Computed mean nearest-neighbour distance and surface energy of selected films with (10-10) faces

I calculated the mean nearest-neighbour distance and surface energy for 15 films with (10-10) faces with PBE, using the unnamed plane-wave code, and list the results below.

| crystal | crystal structure | film | mean nearest-neighbour distance (Å) | surface energy (J/m²) |
|---|---|---|---|---|
| HgTe(10-10) | P3_221 | 5.5 Å | 2.89 | 0.3 |
| Mn3CdTe4(10-10) | P-3m1 | 3.7 Å | 2.81 | 0.4 |
| CaAg4Bi2(10-10) | R-3m | 5.6 Å | 2.94 | 0.5 |
| AlAs(10-10) | wurtzite | 13.9 Å | 2.45 | 0.6 |
| MgCdO2(10-10) | R-3m | 3.6 Å | 2.09 | 1.2 |
| LiZrTa(10-10) | P6_3/mmc | 12.4 Å | 2.71 | 1.3 |
| NbAl5(10-10) | P6_322 | 13.0 Å | 2.75 | 1.7 |
| Al5W(10-10) | P6_322 | 12.8 Å | 2.69 | 2.0 |
| ScNbInC(10-10) | P6_3mc | 11.3 Å | 2.40 | 2.0 |
| AlW2N(10-10) | P6_3/mmc | 9.8 Å | 2.24 | 2.1 |
| Hf2InC(10-10) | P6_3/mmc | 5.8 Å | 2.45 | 2.1 |
| NbN(10-10) | NiAs type | 12.9 Å | 2.18 | 2.2 |
| TiCoSi(10-10) | P-62m | 5.2 Å | 2.41 | 2.8 |
| TaNb2N3(10-10) | R32 | 7.4 Å | 2.15 | 2.9 |
| ReB2(10-10) | P6_3/mmc | 7.6 Å | 1.91 | 3.2 |

On the whole, the surface energy falls as the mean nearest-neighbour distance rises, though not for every pair. Hf2InC(10-10) goes against this. Its mean nearest-neighbour distance is larger than that of MgCdO2(10-10) (2.45 Å against 2.09 Å), yet its surface energy is higher (2.1 J/m² against 1.2 J/m²). I see the same kind of exception when comparing NbAl5(10-10) with AlAs(10-10). The mean nearest-neighbour distance of NbAl5(10-10) is larger, 2.75 Å against 2.45 Å, yet the surface energy of NbAl5(10-10) is higher, 1.7 J/m² against 0.6 J/m² for AlAs(10-10).